# Crystals of two elements: transverse speed of sound, density of states near the Fermi level, longitudinal speed of sound and Poisson's ratio

For 12 crystals of two elements, we calculated the transverse speed of sound, density of states near the Fermi level, longitudinal speed of sound and Poisson's ratio with HSE06 in the unnamed code, and the results are listed in the table.

```
crystal,structure,transverse speed of sound (km/s),DOS within 0.2 eV of the Fermi level (states/eV per atom),longitudinal speed of sound (km/s),Poisson's ratio
CoSi2,fluorite,3.73,0.26,7.613,0.3422
HfN,rock salt,3.53,0.26,6.111,0.2500
PdSn2,fluorite,1.69,0.31,3.809,0.3781
RhSn2,fluorite,1.96,0.32,4.275,0.3668
TaN,rock salt,2.92,0.32,5.937,0.3399
CoGe2,fluorite,1.91,0.37,4.803,0.4059
PtSb,NiAs type,1.53,0.37,3.769,0.4012
YS,rock salt,3.03,0.41,5.763,0.3098
WMo,CsCl type,3.26,0.42,5.918,0.2825
Al2Co,antifluorite,3.48,0.49,6.791,0.3217
NbMo,CsCl type,2.58,0.50,5.788,0.3757
ThBi,CsCl type,1.56,0.90,3.143,0.3367
```

The highest transverse speed of sound in the table belongs to CoSi2, at 3.73 km/s, and the lowest to PtSb, at 1.53 km/s. On the whole, transverse speed of sound and longitudinal speed of sound move in the same direction here. Crystals with a higher transverse speed of sound mostly show a higher longitudinal speed of sound. A counterexample is HfN, which has a higher transverse speed of sound than Al2Co (3.53 km/s against 3.48 km/s) and still a longitudinal speed of sound that is lower (6.111 km/s against 6.791 km/s). It helps to group the crystals. Those that have the rock-salt structure, 3 in all, have a mean transverse speed of sound of 3.16 km/s, while the others come to 2.41 km/s.